What you see in the table are the transverse speed of sound, longitudinal speed of sound and elastic constant C44 of 14 crystals of four elements, calculated with PET-OMat-S using UPET.

| crystal | structure | transverse speed of sound (km/s) | longitudinal speed of sound (km/s) | C44 (GPa) |
|---|---|---|---|---|
| Zr2Ti2CN3 | R3m | 4.8 | 8.41 | 156.8 |
| NbCrWSi6 | I4mm | 4.6 | 7.45 | 167.5 |
| Ta2Mo4CN5 | P3m1 | 4.2 | 7.35 | 247.1 |
| V4Ni4Si3Sn | P-43m | 3.5 | 6.40 | 79.8 |
| Nb3Co3SiGe2 | P-62m | 3.2 | 6.07 | 120.0 |
| YSc3In4N8 | P3m1 | 2.8 | 5.80 | 42.5 |
| Ti2Ta2Al5Ni | P4mm | 3.2 | 5.74 | 112.3 |
| CoNi4Pd2Pt | P4mm | 2.6 | 4.99 | 106.6 |
| MgCd3Cu2O6 | P31m | 1.8 | 4.65 | 15.1 |
| Mg2Be2TeSe3 | R3m | 2.4 | 4.55 | 17.9 |
| Zn3PtTeSe3 | P4/mmm | 2.0 | 3.88 | 24.6 |
| MgCu2GeTe4 | I-4 | 1.9 | 3.65 | 25.1 |
| MgHgTeSe | P4/mmm | 1.9 | 3.45 | 19.5 |
| MnRhBiAs | P3m1 | 1.6 | 3.37 | 36.0 |

In general, a higher elastic constant C44 comes with a higher transverse speed of sound in this table, with some exceptions. MnRhBiAs and Mg2Be2TeSe3 go against the trend. MnRhBiAs has the higher elastic constant C44 of the two (36.0 GPa versus 17.9 GPa), but its transverse speed of sound of 1.6 km/s is lower than the 2.4 km/s we get for Mg2Be2TeSe3. There is a further exception when you compare Ta2Mo4CN5 with Zr2Ti2CN3. The elastic constant C44 of Ta2Mo4CN5 is higher (247.1 GPa versus 156.8 GPa). Its transverse speed of sound is nevertheless lower, 4.2 km/s against 4.8 km/s for Zr2Ti2CN3. If you scan the elastic constant C44 column, the top value belongs to Ta2Mo4CN5 with 247.1 GPa and the bottom value to MgCd3Cu2O6 with 15.1 GPa.